Calculations with SevenNet-l3i5+D3(BJ), performed in SevenNet, provide the density and mean nearest-neighbour distance of the 10 crystals that contain gallium gathered in the following table. The mean atomic mass is not a result of the calculations but follows directly from the chemical formula.

```
crystal      structure  mean atomic mass (u)  density (g/cm³)  mean nearest-neighbour distance (Å)
ScAl2GaN4        P-42m                    28            4.015                                 1.94
Ga3SeS2           C2/m                    59            4.319                                 2.36
GaIn3S4             Cm                    68            4.432                                 2.45
Ga2SeS          P6_3mc                    63            4.504                                 2.41
BaGaBH2O3       P6_3/m                    33            4.534                                 1.67
Ga3In2As4P         R3m                    77            5.203                                 2.47
AlGaO3             R3c                    29            5.219                                 1.89
Ga2In2TeSe3       P3m1                    92            5.350                                 2.60
Ga3InO6             Cm                    42            5.980                                 1.90
Ga2InN3           P3m1                    49            6.349                                 1.98
```

Crystals with a larger mean nearest-neighbour distance tend to have a higher mean atomic mass as well. An example of an exception is provided by ScAl2GaN4 and BaGaBH2O3. The mean nearest-neighbour distance is larger for ScAl2GaN4 (1.94 Å) than for BaGaBH2O3 (1.67 Å), but the mean atomic mass is lower for ScAl2GaN4, at 28 u against 33 u.

It should be kept in mind that such calculations say nothing about whether every one of these crystals can be synthesised. Some are known only on paper.